**Mean nearest-neighbour distance, onset of strong absorption and lattice parameter c, crystals of space group Pm**

Calculated mean nearest-neighbour distance, onset of strong absorption and lattice parameter c for 7 crystals of space group Pm. Method rev-vdW-DF2, program VASP 6.6.1. Mean atomic mass: taken from the formula, not computed. These calculations do not show whether all of these crystals can be made. Some exist only on paper.

| crystal | mean nearest-neighbour distance (Å) | mean atomic mass (u) | onset of absorption above 10 per μm (eV) | c (Å) |
|---|---|---|---|---|
| Mg2ZnGe3O6 | 1.9397 | 35.7 | 2.008 | 10.92 |
| Mg2ZnSn3O6 | 2.0459 | 47.2 | 2.070 | 11.03 |
| Sc3SbTe4Se2 | 2.8053 | 92.5 | 1.463 | 10.21 |
| Ga3SbTe4Se2 | 2.6512 | 99.9 | 0.895 | 10.32 |
| SbAs3Te4Se2 | 2.8374 | 101.5 | 0.790 | 10.02 |
| Hg4Se3S | 2.4951 | 133.9 | 1.938 | 7.50 |
| Bi3SbTe4Se2 | 3.0419 | 141.7 | 1.052 | 10.38 |

Where the mean nearest-neighbour distance is larger, the onset of strong absorption is mostly lower. Counterexample: mean nearest-neighbour distance of Mg2ZnSn3O6 is larger than that of Mg2ZnGe3O6 (2.0459 Å, 1.9397 Å), yet the onset of strong absorption of Mg2ZnSn3O6 is higher (2.070 eV, 2.008 eV). The 4 crystals that contain tellurium average 1.050 eV in onset of strong absorption. The others average 2.005 eV. Range of onset of strong absorption: from 0.790 eV for SbAs3Te4Se2 to 2.070 eV for Mg2ZnSn3O6.